# Point defects in crystals that contain sulfur, calculated maximum atomic spin moment, gap between filled and empty levels and change in volume per atom

Listed: 8 point defects in crystals that contain sulfur, with their maximum atomic spin moment, gap between filled and empty levels and change in volume per atom from r2SCAN calculations in the unnamed code.

```
crystal,crystal structure,defect,max. spin moment of an atom (μB),gap between filled and empty levels (eV),change in volume (%)
Lu4S5O,C2,5% As,0.392,0.934,0.71
Hg3S2Cl2,I2_13,25% Se,0.471,0.000,-0.60
BaS,rock salt,12.5% N,0.939,0.000,-3.36
ZnS,P6_3mc,"Ti-doped, cell of 48 atoms",1.489,0.620,0.80
MgS,rock salt,3.7% As,0.323,0.000,0.81
SrS3,Aea2,25% Lu,0.247,0.280,-4.96
MnS,I-4m2,"Bi-doped, cell of 32 atoms",4.129,0.000,2.51
InS,Pnnm,"Mn-doped, cell of 32 atoms",4.106,0.426,-2.43
```

In this table, gap between filled and empty levels and change in volume per atom show no clear relation.